Computed volume per atom and basal-plane lattice thermal conductivity at 300 K for a set of crystals of three elements

The volume per atom and basal-plane lattice thermal conductivity at 300 K given below for 8 crystals of three elements were obtained from PBEsol calculations performed with VASP. Unlike the other columns, the mean atomic mass is obtained from the formula alone and not from the calculations.

\begin{tabular}{lrrrr}
\hline
crystal & structure & mean atomic mass (u) & volume per atom (Å³) & basal-plane lattice thermal conductivity at 300 K (W/(m K)) \\
\hline
KZnP & P-6m2 & 45 & 23.84 & 7.3 \\
CaHgF4 & P4/mmm & 53 & 13.83 & 2.7 \\
Ga3In2As5 & I-4m2 & 81 & 24.84 & 16.6 \\
ZnSnAs2 & P-4m2 & 83 & 25.05 & 19.0 \\
KLaSe2 & R-3m & 84 & 31.35 & 4.6 \\
SrCd2As2 & P-3m1 & 92 & 25.07 & 3.1 \\
Zn2CdTe3 & I-4m2 & 104 & 29.95 & 7.2 \\
AlIn4Sb5 & R3m & 110 & 33.54 & 10.5 \\
\hline
\end{tabular}

ZnSnAs2 shows the highest basal-plane lattice thermal conductivity at 300 K of all entries, 19.0 W/(m K). At the other end of the range lies CaHgF4, with 2.7 W/(m K). Within this set, the basal-plane lattice thermal conductivity at 300 K shows no systematic dependence on the volume per atom.

With a volume per atom of 24.84 Å³ for Ga3In2As5 and 25.07 Å³ for SrCd2As2, the two crystals are almost equal in this respect, but the basal-plane lattice thermal conductivity at 300 K is 16.6 W/(m K) for Ga3In2As5 and 3.1 W/(m K) for SrCd2As2. Averaged over the 3 crystals that contain arsenic, the basal-plane lattice thermal conductivity at 300 K is 12.9 W/(m K). For the other crystals the average is 6.5 W/(m K).